Computed values of volume per atom and band gap for crystals of space group R3m

The following table gives the calculated volume per atom and band gap of 11 crystals of space group R3m. The calculations were carried out with rSCAN in GPAW 26.7.0. It should be borne in mind that the mean atomic mass is determined by the chemical formula alone and was not calculated.

<table>
<tr><th>crystal</th><th>volume per atom (Å³)</th><th>band gap (eV)</th><th>mean atomic mass (u)</th></tr>
<tr><td>CdHgTeSe</td><td>32.199</td><td>0.0</td><td>129.89</td></tr>
<tr><td>ZnHgTeSe</td><td>28.938</td><td>0.0</td><td>118.14</td></tr>
<tr><td>NaAgIBr</td><td>28.297</td><td>2.5</td><td>84.42</td></tr>
<tr><td>KNbSe3</td><td>27.635</td><td>0.3</td><td>73.78</td></tr>
<tr><td>KNbS3</td><td>23.792</td><td>0.7</td><td>45.64</td></tr>
<tr><td>Al2AsP</td><td>21.649</td><td>1.7</td><td>39.96</td></tr>
<tr><td>SrLi4TeC</td><td>18.154</td><td>0.2</td><td>36.43</td></tr>
<tr><td>GaBP2</td><td>16.017</td><td>0.7</td><td>35.62</td></tr>
<tr><td>KNbO3</td><td>12.939</td><td>3.0</td><td>36.00</td></tr>
<tr><td>ScBN2</td><td>9.908</td><td>2.9</td><td>20.95</td></tr>
<tr><td>AlBN2</td><td>8.180</td><td>3.8</td><td>16.45</td></tr>
</table>

A tendency is seen for the mean atomic mass to increase with the volume per atom: crystals with a larger volume per atom mostly show a higher mean atomic mass. The tendency does not hold for GaBP2 and KNbO3. Here GaBP2 has the larger volume per atom (16.017 Å³, against 12.939 Å³ for KNbO3), but its mean atomic mass, 35.62 u, is lower than the 36.00 u found for KNbO3. In the series KNbO3 12.939 Å³, KNbS3 23.792 Å³, KNbSe3 27.635 Å³, in which a single element is replaced by the next one down its group, the volume per atom rises at each step.